# Crystals of space group F-43m that contain tellurium: mean nearest-neighbour distance and density

The table covers 16 crystals of space group F-43m that contain tellurium. Its columns give the mean nearest-neighbour distance and density, as calculated with PBE in GPAW 26.7.0.

| crystal | mean nearest-neighbour distance (Å) | density (g/cm³) |
|---|---|---|
| V4AlTe8 | 2.639 | 6.2 |
| BaMgCdTeO6 | 2.132 | 6.3 |
| HgCdTe2 | 2.864 | 6.5 |
| HfTeS | 2.676 | 6.6 |
| TaTeS | 2.596 | 7.5 |
| NbTeS | 2.594 | 5.6 |
| KLaMgTeO6 | 2.118 | 5.6 |
| SnTeS | 2.741 | 5.2 |
| CsKTeCl6 | 2.822 | 2.9 |
| Nb4AlTe8 | 2.700 | 6.6 |
| InBTeF4 | 1.925 | 4.8 |
| Cu2Te | 2.628 | 7.6 |
| Ta4AlTe8 | 2.702 | 8.3 |
| MoTeS | 2.530 | 6.2 |
| ReTeS | 2.505 | 8.8 |
| MgZnAl4Te8 | 2.761 | 5.0 |

- Of the crystals in the table, HgCdTe2 has the largest mean nearest-neighbour distance, at 2.864 Å. InBTeF4 has the smallest, at 1.925 Å.
- The mean nearest-neighbour distance does not follow the density in any clear way here.
- The series V4AlTe8 2.639 Å, Nb4AlTe8 2.700 Å, Ta4AlTe8 2.702 Å shows a steady rise in the mean nearest-neighbour distance down the group.

The volumes from PBE tend to be slightly larger than measured ones, and the densities slightly lower.